# Computed gap between filled and empty levels and maximum atomic spin moment: point defects in crystals that contain nitrogen

HSE06@PBE calculations in GPAW give the gap between filled and empty levels and maximum atomic spin moment shown below for 7 point defects in crystals that contain nitrogen. Relaxation of the structures was done earlier with rev-vdW-DF2.

| crystal | crystal structure | defect | gap between filled and empty levels (eV) | max. spin moment of an atom (μB) |
|---|---|---|---|---|
| SnH4N2F2 | C2/m | Sn vacancy, cell of 35 atoms | 1.92 | 0.314 |
| ReNCl4 | I4 | Re vacancy, cell of 23 atoms | 1.07 | 0.247 |
| BN | P-6m2 | Sn-doped, cell of 36 atoms | 1.25 | 0.233 |
| AlBN2 | Cm | C-doped, cell of 36 atoms | 1.58 | 0.208 |
| InB5N6 | Cm | 5.56% C | 1.42 | 0.197 |
| BSbN2 | P-3m1 | C-doped, cell of 32 atoms | 1.42 | 0.178 |
| AlB3N4 | Pm | Ge-doped, cell of 32 atoms | 1.08 | 0.155 |

Sorting by the maximum atomic spin moment gives no clear trend in the gap between filled and empty levels. With 0.314 μB, the Sn vacancy in SnH4N2F2 tops the table in maximum atomic spin moment. At the bottom is Ge-doped AlB3N4, with 0.155 μB.